Table of band gaps for crystals that contain oxygen

For 14 crystals that contain oxygen, band gaps were calculated with mBJ using VASP and are tabulated below. Before these calculations, each structure was relaxed with r2SCAN. Unlike the other columns, the mean atomic mass is taken from the formula.

| crystal | structure | mean atomic mass (u) | band gap (eV) |
|---|---|---|---|
| VCu3O4 | I-42m | 38.2 | 0.7 |
| LaAl2AsO6 | R32 | 36.4 | 1.7 |
| ScAlO3 | cubic perovskite | 24.0 | 2.2 |
| BaTi2PbO6 | P4/mmm | 53.6 | 2.5 |
| NaSn2BiO6 | P4mm | 56.5 | 2.7 |
| BaCa2Ti3O9 | Cmmm | 33.7 | 2.8 |
| SrTi2PbO6 | Pmm2 | 48.7 | 2.8 |
| Y2Ti2O7 | Fd-3m | 35.0 | 3.8 |
| Zr2HfTiO8 | Cm | 44.7 | 3.8 |
| Y2Zr2O7 | Fd-3m | 42.9 | 4.2 |
| BiOF | R-3m | 81.3 | 4.4 |
| BaCaZr2O6 | I-42m | 45.6 | 4.6 |
| LaLuAl2O6 | I-42m | 46.4 | 4.9 |
| NaCNO | R3m | 16.3 | 7.5 |

These entries show no clear dependence of the band gap on the mean atomic mass. NaCNO has the largest band gap (7.5 eV), VCu3O4 the smallest band gap (0.7 eV). Whether all of these crystals can be made does not follow from the calculations. Some are known only on paper.